The table lists 11 crystals that contain oxygen together with their effective electron mass, effective hole mass and volume per atom. All values were calculated with WC in SIESTA.

```
crystal     structure  electron mass (mₑ)  hole mass (mₑ)  volume per atom (Å³)
Sn2SeO3          R-3m                0.25           1.882                17.318
Ba2ZrSnO6      P4/mmm                0.30           1.367                14.452
SrZrO3            R3m                0.60           1.302                14.175
Ba2LaPO6        Fm-3m                0.54           1.617                13.752
BaTiO3            R3m                0.89           1.145                12.779
Sr3ZrTi2O9      P-3m1                0.56           1.155                12.571
AlGa3Ag4O8       R-3m                0.34           0.721                11.885
Hf3GeO8          Immm                0.49           1.820                11.774
LuScO3           P3m1                0.98           0.819                11.743
HfO2           Pca2_1                1.91           1.820                10.980
MgCO3            R-3c                1.20           2.931                 9.387
```

Of all the crystals, Sn2SeO3 has the largest volume per atom, with 17.318 Å³. At the other end stands MgCO3, with 9.387 Å³. A tendency appears when we sort by the volume per atom. As the volume per atom becomes larger, the effective electron mass mostly becomes smaller. An exception to the trend: SrZrO3 has a larger volume per atom than AlGa3Ag4O8 (14.175 Å³ against 11.885 Å³), but a larger effective electron mass (0.60 mₑ against 0.34 mₑ).